The table lists the maximum shift of a host atom and outward shift of the neighbours of 13 point defects in crystals that contain hafnium, calculated with PBE in Quantum ESPRESSO 7.5.

```
crystal    crystal structure                                                     defect  max. shift of a host atom (Å)  mean outward shift of neighbours (Å)
HfNbO4                 P-4m2                               Nb vacancy, cell of 23 atoms                           0.43                                 0.425
HfSiGe2O8                 P2  O vacancy (next to 1 Ge, 1 Hf and 1 Si), cell of 23 atoms                           0.21                                -0.076
Hf5SiN8                F-43m                 Hf vacancy (4-fold site), cell of 27 atoms                           0.12                                 0.122
Hf5CN4                  R-3m                 Hf vacancy (site 3 of 3), cell of 29 atoms                           0.12                                 0.098
ZrHfTiSe6                  –                        Hf vacancy, sheet, cell of 35 atoms                           0.10                                -0.005
MgHfTa2O8                 C2                  O vacancy (site 2 of 4), cell of 23 atoms                           0.10                                 0.010
ZrHf3O8                 Pmm2                  O vacancy (site 6 of 6), cell of 23 atoms                           0.10                                -0.065
HfNbCN                   R3m                          C-on-N antisite, cell of 28 atoms                           0.05                                -0.031
HfN                rock salt                                N vacancy, cell of 31 atoms                           0.03                                -0.011
HfTa3C4                Pm-3m                        Hf-on-Ta antisite, cell of 32 atoms                           0.03                                 0.027
HfSnO4                  Cmmm                        Sn-on-Hf antisite, cell of 24 atoms                           0.01                                 0.001
ZrHfC2                  R-3m                        Zr-on-Hf antisite, cell of 28 atoms                           0.01                                 0.011
ZrHfW4                 F-43m                        Zr-on-Hf antisite, cell of 24 atoms                           0.00                                 0.004
```

No clear link between the outward shift of the neighbours and the maximum shift of a host atom can be seen here. The Nb vacancy in HfNbO4 has the largest outward shift of the neighbours in the table (0.425 Å) and the O vacancy in HfSiGe2O8 the smallest (-0.076 Å).